Table of elemental crystals with volume per atom and density

Below are volume per atom and density for 10 elemental crystals. All numbers come from our own PBEsol calculations in the unnamed plane-wave code.

| crystal | volume per atom (Å³) | density (g/cm³) |
|---|---|---|
| B (I4/mmm) | 5.8 | 3.08 |
| F (diamond) | 13.7 | 2.31 |
| Ir (Pm-3m) | 16.4 | 19.47 |
| Pt (Pm-3m) | 17.3 | 18.71 |
| P (P4/nmm) | 17.4 | 2.96 |
| Si (P4_32_12) | 17.8 | 2.62 |
| Se (R-3m) | 23.2 | 5.65 |
| Bi (C2/m) | 32.4 | 10.72 |
| I (Fmmm) | 37.4 | 5.63 |
| I (Cmce) | 39.7 | 5.31 |

Comparing the density with the volume per atom across the table reveals no clear pattern. Mean atomic mass over volume per atom gives the density. In units of u and Å³, the quotient needs a factor of 1.6605 to give g/cm³. I (Cmce) has the largest volume per atom in the table, at 39.7 Å³, and B the smallest, at 5.8 Å³.